A table of minimum direct gaps for crystals that contain gallium

The table below lists the minimum direct gaps of 14 crystals that contain gallium, calculated with HSE06@PBE in GPAW. All structures had first been relaxed with a separate method, PBEsol. The formula alone determines the mean atomic mass, so that column is not a result of the calculations.

<table>
<tr><th>crystal</th><th>mean atomic mass (u)</th><th>minimum direct gap (eV)</th></tr>
<tr><td>AlGa3Sb4 (P-4m2)</td><td>90.4</td><td>0.974</td></tr>
<tr><td>Ga4Te3Se3 (C2)</td><td>89.9</td><td>1.172</td></tr>
<tr><td>Ga3AlAs4 (Pmm2)</td><td>67.0</td><td>1.567</td></tr>
<tr><td>Al3Ga4As7 (P1)</td><td>63.2</td><td>1.800</td></tr>
<tr><td>YGaIn2N4 (I-4)</td><td>55.5</td><td>2.196</td></tr>
<tr><td>GaCl2 (Pnna)</td><td>46.9</td><td>4.586</td></tr>
<tr><td>InGaZnO4 (Imma)</td><td>44.8</td><td>3.254</td></tr>
<tr><td>AlGa2P3 (I-4m2)</td><td>43.2</td><td>2.496</td></tr>
<tr><td>GaB2SbN2 (Cm)</td><td>40.2</td><td>0.500</td></tr>
<tr><td>ZnGa2O4 (spinel)</td><td>38.4</td><td>4.469</td></tr>
<tr><td>Ga3AlN4 (P-4m2)</td><td>36.5</td><td>3.568</td></tr>
<tr><td>AlGa2N3 (Imm2)</td><td>34.7</td><td>3.779</td></tr>
<tr><td>MgGa2O4 (Imma)</td><td>32.5</td><td>4.394</td></tr>
<tr><td>Al7GaN8 (P4/mmm)</td><td>23.2</td><td>4.605</td></tr>
</table>

- There is a clear tendency in the table. Crystals whose mean atomic mass is higher usually have a minimum direct gap that is smaller.
- One pair that goes against it is Al3Ga4As7 (mean atomic mass 63.2 u, minimum direct gap 1.800 eV) and GaB2SbN2 (mean atomic mass 40.2 u, minimum direct gap 0.500 eV). Al3Ga4As7 has the higher mean atomic mass, yet its minimum direct gap is larger.
- Take the 3 crystals that contain oxygen. Their mean minimum direct gap is 4.039 eV, against 2.477 eV for the others.
- Al7GaN8 has the largest minimum direct gap, 4.605 eV, and GaB2SbN2 the smallest, 0.500 eV.